For 6 crystals of three elements, we calculated the volume per atom and density with HSEsol+SOC, using the unnamed plane-wave code, and gathered the results in the table. The average atomic mass comes from the chemical formula rather than from the calculations.

```
crystal  structure  volume per atom (Å³)  density (g/cm³)  mean atomic mass (u)
TaMoN2        Pmma                 9.980           12.683                    76
ScHfSb      P4/nmm                22.197            8.608                   115
ScHfSn      P4/nmm                22.741            8.328                   114
InAgS2       I-42d                23.824            4.998                    72
Sr4CaO5       I4/m                15.984            4.888                    47
NaInS2       I-42d                25.936            3.232                    50
```

Of all the crystals here, NaInS2 has the largest volume per atom (25.936 Å³) and TaMoN2 the smallest (9.980 Å³). Here volume per atom and density pull in opposite directions. Where the volume per atom is larger, the density is usually lower.

Compare ScHfSn with Sr4CaO5. ScHfSn has a larger volume per atom, 22.741 Å³ against 15.984 Å³, and still its density, at 8.328 g/cm³, is higher than that of Sr4CaO5, at 4.888 g/cm³. Why is ScHfSn denser than Sr4CaO5 when its atoms take up more space? The heavier average mass of its atoms, 114 u against 47 u, explains it. Density is simply mean atomic mass divided by volume per atom, and here the mass wins.